### Calculated maximum atomic spin moments of crystals that contain vanadium

For 8 crystals that contain vanadium, the table gives the maximum atomic spin moments as calculated with PBE. The calculations were run in VASP 6.6.1. The calculations start from structures that were relaxed earlier with PBEsol. Unlike the other columns, the mean atomic mass needs no calculation, since it is fixed by the formula alone.

```
crystal           max. spin moment of an atom (μB)  mean atomic mass (u)
Zr3VMo2N6 (P3m1)                             0.373                  50.0
HfTi2VS8 (P2/m)                              0.914                  48.5
Ta5V5N12 (P321)                              0.946                  60.3
V2O3 (R-3c)                                  1.034                  30.0
HfVO4 (P-4m2)                                1.041                  48.9
VNiSbO6 (Cc)                                 1.492                  36.4
TaNb2VO8 (Cmm2)                              1.946                  45.5
LuVAg (I4mm)                                 2.123                 111.3
```

The largest maximum atomic spin moment in the table belongs to LuVAg (2.123 μB), and the smallest to Zr3VMo2N6 (0.373 μB). Knowing the maximum atomic spin moment of a crystal in this set says little about its mean atomic mass.